## Table of outward shift of the neighbours and maximum shift of a host atom for point defects in crystals that contain boron

The table below gives the outward shift of the neighbours and maximum shift of a host atom of 10 point defects in crystals that contain boron, which I calculated with PBE in VASP 6.6.1.

```
crystal,crystal structure,defect,mean outward shift of neighbours (Å),max. shift of a host atom (Å)
InBSbAs,P3m1,"As-on-Sb antisite, cell of 36 atoms",-0.13,0.13
Ru2B3,P6_3/mmc,"B vacancy (3-fold site), cell of 39 atoms",-0.07,0.07
AlFe2B2,Cmmm,"Al vacancy, cell of 24 atoms",-0.07,0.07
TaWB2,R-3m,"W vacancy, cell of 27 atoms",-0.05,0.06
TaAlB4,Pmmm,"B vacancy (site 1 of 2), cell of 23 atoms",0.05,0.13
LaB2C2,P4/mbm,"B-on-C antisite, cell of 30 atoms",0.08,0.11
Ti6Si2B,P-62m,"Ti vacancy (14-fold site), cell of 26 atoms",0.09,0.10
LiBC,P6_3/mmc,"B vacancy, cell of 53 atoms",0.17,0.17
AlB7N8,Cm,"B vacancy (site 3 of 7), cell of 47 atoms",0.19,0.25
AlGaB4N6,P3m1,"N vacancy (site 3 of 6), cell of 47 atoms",0.32,0.32
```

The outward shift of the neighbours ranges from -0.13 Å for the As-on-Sb antisite in InBSbAs to 0.32 Å for the N vacancy in AlGaB4N6. I see a general tendency for maximum shift of a host atom and outward shift of the neighbours to increase together. The tendency does not hold for the As-on-Sb antisite in InBSbAs and the W vacancy in TaWB2. Although the As-on-Sb antisite in InBSbAs has the larger maximum shift of a host atom, 0.13 Å compared with 0.06 Å, its outward shift of the neighbours of -0.13 Å is smaller than the -0.05 Å of the W vacancy in TaWB2.